**Single layers that contain selenium: ionisation energy and mean nearest-neighbour distance**

The table below lists the ionisation energy and mean nearest-neighbour distance of 16 single layers that contain selenium, all calculated with PBEsol in GPAW.

<table>
<tr><th>crystal</th><th>ionisation energy (eV)</th><th>mean nearest-neighbour distance (Å)</th></tr>
<tr><td>SnPbSeS</td><td>4.243</td><td>2.6542</td></tr>
<tr><td>Pb2SeS</td><td>4.390</td><td>2.7262</td></tr>
<tr><td>Mo3Te2Se4</td><td>5.128</td><td>2.5579</td></tr>
<tr><td>CrAgP2Se6</td><td>5.371</td><td>2.3085</td></tr>
<tr><td>PtSnSe3S</td><td>5.441</td><td>2.4914</td></tr>
<tr><td>BiAsTeSe2</td><td>5.521</td><td>2.7842</td></tr>
<tr><td>ScSbSe3</td><td>5.540</td><td>2.7057</td></tr>
<tr><td>Hf2Pt2Se3S5</td><td>5.678</td><td>2.4772</td></tr>
<tr><td>GeAsSe</td><td>5.688</td><td>2.3978</td></tr>
<tr><td>GaIn5Te2Se4</td><td>5.696</td><td>2.6413</td></tr>
<tr><td>Bi3SbSe6</td><td>5.760</td><td>2.8417</td></tr>
<tr><td>Mo2SeS3</td><td>5.771</td><td>2.4095</td></tr>
<tr><td>ZrTiSn2Se8</td><td>5.848</td><td>2.5968</td></tr>
<tr><td>HfSn3Se8</td><td>5.964</td><td>2.6882</td></tr>
<tr><td>Sn3Se3S2O</td><td>6.125</td><td>2.4186</td></tr>
<tr><td>ZrSnSe2S2</td><td>6.294</td><td>2.6033</td></tr>
</table>

No clear pattern links ionisation energy and mean nearest-neighbour distance among these crystals. Bi3SbSe6 tops the list for mean nearest-neighbour distance with 2.8417 Å, while CrAgP2Se6 comes last with 2.3085 Å.